Calculations with the unnamed plane-wave code at the r2SCAN level have now been completed for 7 nickel vacancies, and the table gives their maximum atomic spin moment and density of states near the Fermi level. Before these calculations, all structures were relaxed with PBEsol.

| crystal | crystal structure | defect | max. spin moment of an atom (μB) | DOS within 0.4 eV of the Fermi level (states/eV per atom) |
|---|---|---|---|---|
| Al2NiO4 | spinel | Ni vacancy, cell of 27 atoms | 1.88 | 0.148 |
| Mn3Ni2Si | Fd-3m | Ni vacancy, cell of 23 atoms | 3.66 | 0.429 |
| HfCoNiSi2 | I-4m2 | Ni vacancy, cell of 24 atoms | 0.74 | 0.496 |
| MnNiP | P-62m | Ni vacancy, cell of 26 atoms | 3.00 | 0.582 |
| FeNi | Fmmm | Ni vacancy (next to 7 Fe and 5 Ni), cell of 31 atoms | 3.00 | 0.709 |
| MnCo4Ni3 | P-4m2 | Ni vacancy (next to 8 Co, 2 Mn and 2 Ni), cell of 31 atoms | 3.36 | 0.807 |
| NiPt3 | Cu3Au type | Ni vacancy, cell of 31 atoms | 1.06 | 1.126 |

For density of states near the Fermi level, the range runs from 0.148 states/eV per atom for the Ni vacancy in Al2NiO4 up to 1.126 states/eV per atom for the Ni vacancy in NiPt3. No clear connection between density of states near the Fermi level and maximum atomic spin moment appears in these results.